### Crystals of space group Cm that contain carbon: formation energy, density of states near the Fermi level and density

For 14 crystals of space group Cm that contain carbon I have computed the formation energy, density of states near the Fermi level and density with PBEsol, using VASP 6.6.1. The results are collected in the table below.

| crystal | formation energy (eV/atom) | DOS within 0.2 eV of the Fermi level (states/eV per atom) | density (g/cm³) |
|---|---|---|---|
| SnC7 | 0.7109 | 0.216 | 4.081 |
| SiGe2C3 | 0.4698 | 0.223 | 4.357 |
| SiSn2C3 | 0.5022 | 0.238 | 5.004 |
| SiSnC | 0.5076 | 0.267 | 5.303 |
| Si3Ge2PbC2 | 0.3256 | 0.255 | 5.350 |
| Ge9C | 0.2077 | 0.069 | 5.466 |
| Zr2SiC3 | 0.2263 | 0.413 | 5.667 |
| GeSn4C | 0.4012 | 0.147 | 6.104 |
| HfSi3Ge2C2 | -0.0109 | 0.127 | 6.184 |
| Hf2SiC3 | 0.2359 | 0.344 | 9.817 |
| Zr2Hf3C4N | -1.2236 | 0.166 | 10.564 |
| Ta3Nb2C5 | -0.2330 | 0.805 | 11.552 |
| Ta2W3CN4 | -0.7472 | 0.349 | 15.751 |
| TaW3C2N2 | -0.5886 | 0.220 | 15.762 |

Looking down the table, I see that the crystals with a higher density mostly show a lower formation energy. I note an exception in SiSnC and SiGe2C3. Although SiSnC has a higher density (5.303 g/cm³) than SiGe2C3 (4.357 g/cm³), its formation energy of 0.5076 eV/atom is higher than the 0.4698 eV/atom found for SiGe2C3. The formation energy ranges from -1.2236 eV/atom for Zr2Hf3C4N to 0.7109 eV/atom for SnC7. If I take only the 3 crystals that contain nitrogen, the mean formation energy comes to -0.8531 eV/atom. The remaining crystals give a mean of 0.3039 eV/atom.